### Table of calculated density of states near the Fermi level and work function for films that contain arsenic

For 12 films that contain arsenic, the density of states near the Fermi level and work function were calculated with LDA using GPAW. The results are collected in the following table. The atomic positions and cell parameters were fixed at the result of a preceding relaxation with r2SCAN.

```
crystal,crystal structure,film,DOS within 0.2 eV of the Fermi level (states/eV per atom),work function (eV)
LiCoAs(001),P4/nmm,18.2 Å,0.823,3.142
Sc6As2S(110),C2/m,10.6 Å,1.378,3.540
BaHfAs2(11-20),R-3m,10.0 Å,0.285,3.602
SrAl2GaAs(11-20),P3m1,6.4 Å,0.465,3.932
BaRh2As2(101),I4/mmm,11.5 Å,0.542,4.294
SnAs(110),rock salt,16.2 Å,0.433,4.679
InAs(110),rock salt,4.0 Å,0.367,4.800
TaSiAs(100),P4/nmm,8.7 Å,0.501,4.827
TaNbAsP(010),Imm2,6.8 Å,0.553,4.945
NiAs2(100),Pnnm,4.7 Å,0.670,5.048
NiAs(10-10),NiAs type,15.6 Å,0.585,5.106
AlInAs2(10-10),P-3m1,13.3 Å,0.433,5.144
```

For the crystals listed, the density of states near the Fermi level gives no reliable indication of the work function. The highest density of states near the Fermi level in the table belongs to Sc6As2S(110) (1.378 states/eV per atom), the lowest to BaHfAs2(11-20) (0.285 states/eV per atom).